The table below lists the density and mean nearest-neighbour distance of 8 crystals of four elements, calculated with SevenNet-l3i5+D3(BJ) in SevenNet. Mean atomic masses are also listed. They follow from the formula of each crystal rather than from the calculations.

```
crystal,density (g/cm³),mean atomic mass (u),mean nearest-neighbour distance (Å)
Zr2HfTiO8 (Pmm2),6.74,45,2.0136
K2TaNbO6 (Fm-3m),5.72,45,2.1733
Y2AlInN4 (P-4m2),5.23,47,2.1194
AlGa6As4N3 (R3m),5.34,56,2.1617
NaSr2Ta3O10 (P4/mmm),6.37,56,2.0887
LaYTa2O8 (P2),7.58,60,2.0008
AlIn2SbAs2 (Imm2),5.09,88,2.6042
CsRb5Au2Ge8 (Pmm2),4.90,96,2.9014
```

The data suggest an inverse link between mean nearest-neighbour distance and density, in the sense that a lower density is mostly found together with a larger mean nearest-neighbour distance. A counterexample is provided by K2TaNbO6 and Y2AlInN4. The former has the larger mean nearest-neighbour distance, 2.1733 Å as opposed to 2.1194 Å, but the higher density, 5.72 g/cm³ as opposed to 5.23 g/cm³.

Averaged over the 4 crystals that contain oxygen, the density is 6.60 g/cm³. The average for the other crystals is 5.14 g/cm³. A similar mean nearest-neighbour distance does not imply a similar density. For Y2AlInN4 and NaSr2Ta3O10, the mean nearest-neighbour distance is 2.1194 Å and 2.0887 Å, respectively, while the density is 5.23 g/cm³ and 6.37 g/cm³.